The table lists the formation energy, minimum optical phonon frequency and maximum zone-centre phonon frequency without LO shift of 11 crystals of space group P4mm, calculated with MACE-MPA-0 in MACE 0.3.16.

| crystal | formation energy (eV/atom) | min. optical phonon at Γ (cm⁻¹) | max. phonon at Γ, no LO shift (cm⁻¹) |
|---|---|---|---|
| Ba3HfTi2O9 | -3.31 | -269 | 742.8 |
| Mg2CdSnO4 | -1.76 | -125 | 598.5 |
| Ti2SiPbO6 | -2.42 | -120 | 795.1 |
| CaHf2PbO6 | -3.09 | -49 | 767.0 |
| Mn3Al5Cu3Hg | -0.16 | 44 | 298.7 |
| CeCu2BiSe2O2 | -1.37 | 46 | 356.4 |
| NaTi2BiO6 | -2.58 | 88 | 784.7 |
| MnCoNi9Pt | -0.05 | 90 | 254.3 |
| MnAl2Mo3 | -0.17 | 95 | 312.6 |
| NaTi2AsC | -0.39 | 113 | 473.6 |
| MnFeCoPd | 0.03 | 129 | 215.5 |

The highest minimum optical phonon frequency in the table belongs to MnFeCoPd (129 cm⁻¹), the lowest to Ba3HfTi2O9 (-269 cm⁻¹). Sorting by minimum optical phonon frequency roughly sorts by formation energy too: a higher minimum optical phonon frequency mostly goes with a higher formation energy.

CaHf2PbO6 goes against this tendency. Its minimum optical phonon frequency is higher than that of Mg2CdSnO4 (-49 cm⁻¹ against -125 cm⁻¹), yet its formation energy is lower (-3.09 eV/atom against -1.76 eV/atom). Likewise, NaTi2BiO6 has a higher minimum optical phonon frequency than Mn3Al5Cu3Hg (88 cm⁻¹ against 44 cm⁻¹) but a formation energy that is lower (-2.58 eV/atom against -0.16 eV/atom). The mean minimum optical phonon frequency is -72 cm⁻¹ for the 6 crystals that contain oxygen and 94 cm⁻¹ for all others. The table lists imaginary phonon frequencies as negative numbers. Where one appears, the structure is not stable in this form. Not every crystal listed here is known to be possible to make, and some exist only as calculations.